For 9 crystals that contain lithium, the table gives the density, effective electron mass and band gap as calculated with LDA in VASP 6.6.1.

```
crystal,structure,density (g/cm³),electron mass (mₑ),band gap (eV)
Li2TaNbO6,C2/m,5.586,1.39,3.6
LiAlC2O6,R-3,3.084,1.06,4.6
Li5AuCl6,C2/m,3.651,0.90,3.0
KLi2BN2,I4/mmm,2.315,0.51,3.5
Li2O,antifluorite,2.173,0.50,4.9
NaLiTa2O6,Cmmm,7.151,0.42,2.3
LiBeAs,P4/nmm,3.668,0.31,0.9
Na2Li2TeSe,P4mm,3.509,0.26,2.0
K2LiBiCl6,P4/mmm,3.005,0.19,1.4
```

Crystals with a larger band gap mostly have a larger effective electron mass as well. Compare Li2O with Li2TaNbO6: the band gap is 4.9 eV and 3.6 eV, so Li2O has the larger band gap. The effective electron mass of Li2O (0.50 mₑ) is nevertheless smaller than that of Li2TaNbO6 (1.39 mₑ). Averaged over the 4 crystals that contain oxygen, the band gap is 3.9 eV. Averaged over the others, it is 2.2 eV.

The volumes from LDA usually lie slightly below measured values, so the densities lie slightly above them. The calculations leave open whether each of these crystals can be made. Some have so far only been described on paper.